**Overview of lattice parameter a and formation energy in crystals of the CsCl type**

For 9 crystals of the CsCl type, the lattice parameter a and formation energy were calculated with SevenNet-0 using SevenNet, and the results are given below.

| crystal | a (Å) | formation energy (eV/atom) |
|---|---|---|
| TiFe | 2.956 | -0.478 |
| AlGa | 3.277 | 0.065 |
| FeCo | 2.846 | -0.071 |
| ZrRu | 3.283 | -0.620 |
| SrCd | 4.083 | -0.352 |
| TiNi | 3.003 | -0.404 |
| TiRu | 3.086 | -0.789 |
| HfRu | 3.247 | -0.786 |
| SnSb | 3.813 | 0.132 |

The formation energy ranges from -0.789 eV/atom for TiRu to 0.132 eV/atom for SnSb. Sorting by formation energy gives no clear order in lattice parameter a. Averaged over the 3 crystals that contain ruthenium, the formation energy is -0.732 eV/atom, compared with -0.185 eV/atom for the rest.